## Maximum shift of a host atom, defect formation energy and outward shift of the neighbours of point defects in crystals that contain sulfur

We calculated the maximum shift of a host atom, defect formation energy and outward shift of the neighbours of 18 point defects in crystals that contain sulfur. The method was MACE-MPA-0+D3(BJ). The program was MACE 0.3.16. The results are collected in the table below.

```
crystal      crystal structure                                                                                defect  max. shift of a host atom (Å)  defect formation energy (eV)  mean outward shift of neighbours (Å)
Mo2Se3S                   P3m1                                                    Se-on-S antisite, cell of 24 atoms                            0.0                          0.40                                  0.03
Mo4Te2Se3S3                 Pm                                            Se vacancy (site 2 of 3), cell of 23 atoms                            0.0                          3.00                                 −0.01
W4Se7S                    P3m1                                            Se vacancy (site 2 of 7), cell of 35 atoms                            0.0                          2.99                                  0.02
In4Se3S                   P3m1                                      S-on-Se antisite (site 3 of 3), cell of 32 atoms                            0.0                         −0.18                                 −0.05
Ga4TeSe2S                 P3m1                                                    Te-on-S antisite, cell of 32 atoms                            0.1                          0.72                                  0.10
Na3AgS2                   Ibam                                     Ag-on-Na antisite (site 1 of 2), cell of 24 atoms                            0.1                          1.92                                 −0.07
WMo3Se4S4                 P3m1                                            Mo vacancy (site 1 of 3), cell of 35 atoms                            0.1                          4.48                                 −0.13
Mo2TeSe2S                 P3m1  Se vacancy (site 1 of 2), +1.6% biaxial strain in the (0001) plane, cell of 23 atoms                            0.1                          3.10                                  0.08
WTeS                     P-6m2                                      Te-on-W antisite (next to 6 S), cell of 24 atoms                            0.2                          3.61                                  0.15
ZrHf3Se3S5                  Cm                                            Se vacancy (site 3 of 3), cell of 23 atoms                            0.2                          3.04                                  0.10
ZnHgS2                    P3m1                                                   Hg-on-Zn antisite, cell of 36 atoms                            0.2                          1.23                                  0.19
CdZnS2                    P3m1                                                          Zn vacancy, cell of 35 atoms                            0.2                          2.98                                 −0.06
WSeS                     P-6m2                                     Se-on-W antisite (next to 6 Se), cell of 24 atoms                            0.2                          4.10                                  0.14
Al2SeS                   P-6m2                                                    Al-on-S antisite, cell of 72 atoms                            0.4                          3.85                                  0.37
GeS                          –                                             S-on-Ge antisite, sheet, cell of 32 atoms                            0.5                          1.92                                  0.16
HfSnSeS3                  P3m1                                             S vacancy (site 1 of 3), cell of 23 atoms                            0.6                          1.87                                  0.02
Hg2SO4                    P2/c                                                          Hg vacancy, cell of 27 atoms                            0.7                          2.23                                  0.01
AlGaS3                     R3c                                                           S vacancy, cell of 39 atoms                            0.9                          2.60                                 −0.07
```

Sorting the crystals by outward shift of the neighbours does not sort them by maximum shift of a host atom. No clear link between the two appears here. Which crystal has the largest outward shift of the neighbours? The answer is the Al-on-S antisite in Al2SeS, with 0.37 Å. The smallest outward shift of the neighbours is found for the Mo vacancy in WMo3Se4S4, with −0.13 Å. The defect energies are for atoms exchanged with the pure elements. All of the defects are neutral.